This table records the calculated volume per atom, band gap and formation energy for 9 crystals of space group Cm that contain nitrogen. All calculations were done with r2SCAN+rVV10 in the unnamed plane-wave code.

```
crystal,volume per atom (Å³),band gap (eV),formation energy (eV/atom)
GaInSbN,20.567,0.000,-0.0318
Ga2AsN,16.064,0.837,-0.3743
In2B4AsN5,14.444,0.000,-0.4875
Ga2B4AsN5,12.752,0.000,-0.6609
MgZn2Si3N6,10.485,1.472,-0.8178
Al2B4AsN5,12.442,0.000,-0.8372
Al2B4PN5,11.982,0.000,-0.8618
YSc2Al3N6,10.876,1.359,-1.6192
Zr8C3N5,12.376,0.000,-1.7123
```

Across the table, the formation energy was generally higher for crystals whose volume per atom was larger. The tendency did not hold for Zr8C3N5 and MgZn2Si3N6. Although the volume per atom of Zr8C3N5 was larger (12.376 Å³, compared with 10.485 Å³), its formation energy came out lower (-1.7123 eV/atom, compared with -0.8178 eV/atom).

A nearly equal volume per atom did not mean a similar formation energy: Al2B4AsN5 (12.442 Å³) and Zr8C3N5 (12.376 Å³) gave a formation energy of -0.8372 eV/atom and -1.7123 eV/atom, respectively. For Al2B4AsN5 -0.8372 eV/atom, Ga2B4AsN5 -0.6609 eV/atom, In2B4AsN5 -0.4875 eV/atom, which differed only in one element taken from further down the same group, the formation energy rose at each step.